For 11 crystals of space group P6/mmm, the table gives the net spin moment per atom, mean nearest-neighbour distance and formation energy. The calculations used PBEsol as implemented in VASP. The mean atomic mass needs no calculation. It follows from the formula.

```
crystal     net moment per atom (μB)  mean nearest-neighbour distance (Å)  mean atomic mass (u)  formation energy (eV/atom)
TiAl6Co6                         0.2                                2.443                 43.34                     −0.3986
NaRu3Si2                         0.2                                2.540                 63.73                     −0.0240
YIn2Ru3                          0.3                                2.766                103.63                      0.1089
CaNi5                            0.3                                2.459                 55.59                     −0.0874
LaFe3Si2                         0.5                                2.468                 60.44                     −0.4808
LaEuAl6Ru4                       0.6                                2.654                 71.42                     −0.4758
LaMn3Si2                         0.9                                2.513                 59.98                     −0.3969
YCo5                             1.1                                2.460                 63.93                     −0.0924
GdRh5                            1.2                                2.656                111.97                     −0.2588
GdCu5                            1.2                                2.543                 79.16                     −0.1742
Gd2O3                            2.8                                2.316                 72.50                     −3.3650
```

In general, a higher mean atomic mass goes with a larger mean nearest-neighbour distance, with some exceptions. An exception is Gd2O3. Its mean atomic mass is higher than that of LaMn3Si2 (72.50 u against 59.98 u), but its mean nearest-neighbour distance is smaller: 2.316 Å against 2.513 Å.